## Mean nearest-neighbour distance, formation energy and density of crystals that contain arsenic

For 11 crystals that contain arsenic, the mean nearest-neighbour distance, formation energy and density were calculated with PBEsol, using SIESTA 5.4.2. The results are gathered in the table below.

| crystal | structure | mean nearest-neighbour distance (Å) | formation energy (eV/atom) | density (g/cm³) |
|---|---|---|---|---|
| InB4As5 | R3m | 2.138 | 0.07 | 5.3 |
| Li5TiAs2N | P4/mmm | 2.213 | -0.82 | 3.3 |
| GaIn3As2N2 | Pm | 2.236 | -0.12 | 6.1 |
| Ga6As5P | Cm | 2.428 | -0.34 | 5.0 |
| Ga2CdGeAs4 | I-42m | 2.482 | -0.18 | 5.4 |
| Ga4SbAs3 | Amm2 | 2.496 | -0.25 | 5.2 |
| Ga2SbAs | R3m | 2.519 | -0.19 | 5.4 |
| CdAs2 | I4_122 | 2.555 | -0.02 | 5.8 |
| In5As2P3 | I-4m2 | 2.586 | -0.20 | 5.0 |
| Ga4As3 | R-3m | 2.626 | -0.07 | 6.2 |
| K4CdAs2 | R-3m | 2.965 | -0.44 | 2.7 |

Of all the crystals listed, Ga4As3 has the highest density, at 6.2 g/cm³. The lowest density belongs to K4CdAs2, at 2.7 g/cm³. There is a tendency in the table for the density to be higher where the formation energy is higher. The tendency is not without exceptions. Compare InB4As5 with GaIn3As2N2: the formation energy of InB4As5, 0.07 eV/atom, is higher than the -0.12 eV/atom of GaIn3As2N2, and yet the density of InB4As5, 5.3 g/cm³, is lower than that of GaIn3As2N2, 6.1 g/cm³.